The following table reports calculated band gaps for 10 crystals of three elements. The calculations were made with HSEsol, and VASP was used throughout. All structures used here were first relaxed with HSE06. The mean atomic mass given in the table is determined by the composition alone and does not derive from the calculations.

| crystal | structure | band gap (eV) | mean atomic mass (u) |
|---|---|---|---|
| V2Zn2O7 | C2/m | 3.8 | 31 |
| BiVO4 | I4_1/amd | 3.8 | 54 |
| TiGeO3 | cubic perovskite | 3.1 | 34 |
| Ba4SO3 | Cmce | 3.1 | 79 |
| Ca2NiN2 | I4/mmm | 2.3 | 33 |
| Ba2HfSe4 | I4/mmm | 1.1 | 110 |
| HfPb2Se4 | I4/mmm | 0.8 | 130 |
| Sr2HfSe4 | I4/mmm | 0.8 | 96 |
| GeSn4Te5 | I4 | 0.7 | 119 |
| Ca2HfSe4 | I4/mmm | 0.4 | 82 |

In the series Ca2HfSe4 0.4 eV, Sr2HfSe4 0.8 eV, Ba2HfSe4 1.1 eV, only one element changes, descending one group of the periodic table, and the band gap increases at each step. In general, a larger band gap is accompanied by a lower mean atomic mass, though the relation is not strict. An exception is found in HfPb2Se4 and Ca2HfSe4. The band gap of HfPb2Se4 is larger (0.8 eV against 0.4 eV), but its mean atomic mass, at 130 u, is higher than that of Ca2HfSe4, at 82 u. Averaged over the 4 crystals that contain oxygen, the band gap amounts to 3.5 eV. For the others, the average is 1.0 eV.